In this section we compare 21 crystals that contain nitrogen. With SevenNet-l3i5 in SevenNet, we calculate their elastic constant C11 and bulk modulus, which the table lists.

```
crystal     structure  C11 (GPa)  bulk modulus (GPa)
TaMoN2          P-3m1      380.6               237.5
GaIn3N4         P-43m      178.8               137.6
Ta3VCN3          P3m1      512.9               326.8
Nb5C2N3          R-3m      408.9               272.3
Y2Sc3GaN6        P3m1      316.9               181.3
Ca3SbN          Pm-3m      100.3                52.7
Ti2NbN3         P-3m1      423.4               282.9
Ca3AuN          Pm-3m      100.5                53.4
HfTiN2          P-6m2      468.4               276.7
Al3P2N          I-4m2      159.4                92.3
ScAl5N6            R3      324.0               180.2
ZnSiN2           P3m1      295.8               180.0
MgZn3Si4N8       R-3m      507.2               246.4
Ca3BiN          Pm-3m      101.2                53.9
V4CrN5           I4/m      466.4               281.3
Zr3WMo2N6        P3m1      373.3               277.8
ZnGeN2            R3m      281.9               157.0
VCrN2          P4/mmm      338.9               281.1
Cr2CN          P4/mmm      366.8               282.1
TiTaN2           P3m1      260.1               217.7
Ta3Mo3C2N          P3      346.1               248.5
```

The bulk modulus and the elastic constant C11 mostly rise together: a higher bulk modulus usually comes with a higher elastic constant C11. The trend breaks for Cr2CN and MgZn3Si4N8. Although the bulk modulus of Cr2CN is higher (282.1 GPa, compared with 246.4 GPa for MgZn3Si4N8), the elastic constant C11 of Cr2CN is lower (366.8 GPa, compared with 507.2 GPa).

Taking the 3 crystals that contain calcium as one group, we obtain a mean elastic constant C11 of 100.7 GPa. The other crystals give 356.1 GPa. Of all the crystals here, Ta3VCN3 shows the highest elastic constant C11, at 512.9 GPa, while Ca3SbN shows the lowest elastic constant C11, at 100.3 GPa.